### Point defects in crystals that contain boron: calculated defect formation energy and maximum shift of a host atom

For 6 point defects in crystals that contain boron I calculated the defect formation energy and maximum shift of a host atom with PBE in Quantum ESPRESSO. The results are in the table that follows.

```
crystal  crystal structure                                                                       defect  defect formation energy (eV)  max. shift of a host atom (Å)
BAs            zinc blende                                            As interstitial, cell of 33 atoms                         7.640                           1.11
B2PN                  P3m1                                    B vacancy (3-fold site), cell of 35 atoms                        -0.013                           0.51
B4PN3                P-43m                                            P-on-N antisite, cell of 64 atoms                         2.390                           0.23
B13C2                 R-3m                      C-on-B antisite (next to 5 B and 1 C), cell of 30 atoms                         0.035                           0.12
BN                wurtzite  Li interstitial, +1.5% biaxial strain in the (0001) plane, cell of 49 atoms                         7.147                           0.12
Mo3B2               P4/mbm                                                  B vacancy, cell of 29 atoms                         1.439                           0.05
```

Comparing maximum shift of a host atom with defect formation energy across these crystals gives no recognisable trend. The maximum shift of a host atom ranges from 0.05 Å for the B vacancy in Mo3B2 to 1.11 Å for the As interstitial in BAs. All defects here are neutral. Their energies refer to atoms exchanged with the pure elements.